Calculations with PBEsol in VASP were carried out for 13 crystals that contain zinc, and the resulting density and volume per atom are collected below.

```
crystal            density (g/cm³)  volume per atom (Å³)
ZrZn3 (I4/mmm)                 7.5                  15.9
SrZnAsI (Pmm2)                 4.0                  37.1
Zn3HgS4 (P6_3mc)               5.3                  20.6
MgZnAgPb (F-43m)               8.2                  20.6
TiZn2Pd (P4/mmm)               8.2                  14.4
Li4ZnRh2Pb (R3m)               7.3                  14.4
ZnCoSe2 (Cm)                   5.7                  20.7
ZnCdRh4O8 (F-43m)              7.4                  11.5
LaZn2 (Imma)                   7.1                  21.1
Zn2CdO3 (Immm)                 7.4                  10.9
ZnHgSeS (Pmm2)                 6.6                  23.8
ScZn2Ge (P4/mmm)               6.5                  16.0
MgZn5Se3S3 (P3m1)              4.4                  21.4
```

Crystals with a higher density tend to have a smaller volume per atom, though not without exceptions. One departure from this is found for MgZnAgPb compared with Li4ZnRh2Pb. The density is higher for MgZnAgPb (8.2 g/cm³ against 7.3 g/cm³), but the volume per atom is larger (20.6 Å³ against 14.4 Å³). The higher density of MgZnAgPb compared with Li4ZnRh2Pb is explained by a higher mean atomic mass, 101 u against 63 u. The larger volume per atom of MgZnAgPb is outweighed by this, as density is mean atomic mass over volume per atom. Values of the volume per atom range from 10.9 Å³ for Zn2CdO3 to 37.1 Å³ for SrZnAsI.